Using MACE with MACE-MPA-0, the elastic constant C13, elastic constant C11, elastic constant C33 and elastic constant C44 were calculated for 8 crystals of space group R-3m, and the table below presents them side by side.

```
crystal     C13 (GPa)  C11 (GPa)  C33 (GPa)  C44 (GPa)
CoPdPt2Si8     139.47      164.2      223.5      22.03
In2AsP          54.09      110.0      100.3      37.04
SnPbCl4         35.07       51.7       46.6      17.59
CsRbH2          10.26       25.9       26.3      10.58
Ga2AsP          60.79      139.7      115.9      51.85
Si5PbN8         88.91      505.8      396.0     143.28
CoAg3           56.58      170.1      152.2      23.22
Co4Ag3Pd        76.76      264.1      220.6      48.90
```

CoPdPt2Si8 stands out with an elastic constant C13 of 139.47 GPa, the highest in the table, while the elastic constant C13 of CsRbH2, at 10.26 GPa, is the lowest. If we order the crystals by elastic constant C13, we see that those with a higher elastic constant C13 mostly also have a higher elastic constant C33, though not in every case. A counterexample is provided by CoPdPt2Si8, whose elastic constant C13 of 139.47 GPa is higher than the 88.91 GPa of Si5PbN8, while its elastic constant C33 (223.5 GPa) is nevertheless lower than the 396.0 GPa of Si5PbN8.